**Calculated maximum atomic spin moment and gap between filled and empty levels for point defects in crystals that contain oxygen**

This entry collects maximum atomic spin moment and gap between filled and empty levels of 6 point defects in crystals that contain oxygen. We calculated everything with AM05, using ABINIT. Before these calculations, all structures had been relaxed with r2SCAN.

| crystal | crystal structure | defect | max. spin moment of an atom (μB) | gap between filled and empty levels (eV) |
|---|---|---|---|---|
| Li2ZrTeO6 | R3 | Nb-doped, cell of 40 atoms | 0.14 | 0.0 |
| SiO2 | P4_12_12 | 25% Sb | 0.24 | 0.3 |
| ZrSiGeSnO8 | Pm | 12.5% N | 0.42 | 0.5 |
| Zr3TiO8 | P-43m | 12.5% N | 0.51 | 0.0 |
| Bi2SeO2 | I4/mmm | 10% Ru | 0.69 | 0.0 |
| Si2N2O | Cmc2_1 | Si vacancy, cell of 29 atoms | 0.78 | 0.2 |

Sorting by gap between filled and empty levels leaves the maximum atomic spin moment column without any clear trend.